Below are lattice parameter a and transverse speed of sound of 6 crystals of the Cu3Au type. All values were calculated with MACE-MPA-0 in MACE.

| crystal | a (Å) | transverse speed of sound (km/s) |
|---|---|---|
| ScGa3 | 4.13 | 2.681 |
| FePd3 | 3.90 | 2.763 |
| Ni3Sn | 3.72 | 2.926 |
| ZnNi3 | 3.58 | 2.778 |
| Ni3Ge | 3.58 | 3.050 |
| Ni3Si | 3.51 | 3.507 |

The lattice parameter a and the transverse speed of sound tend to move in opposite directions: a larger lattice parameter a mostly comes with a lower transverse speed of sound. An exception: Ni3Sn has a larger lattice parameter a than ZnNi3 (3.72 Å against 3.58 Å), while its transverse speed of sound is higher (2.926 km/s against 2.778 km/s). Replacing one element by the next in its group lowers the transverse speed of sound at each step: Ni3Si 3.507 km/s, Ni3Ge 3.050 km/s, Ni3Sn 2.926 km/s. The transverse speed of sound is highest for Ni3Si, at 3.507 km/s, and lowest for ScGa3, at 2.681 km/s.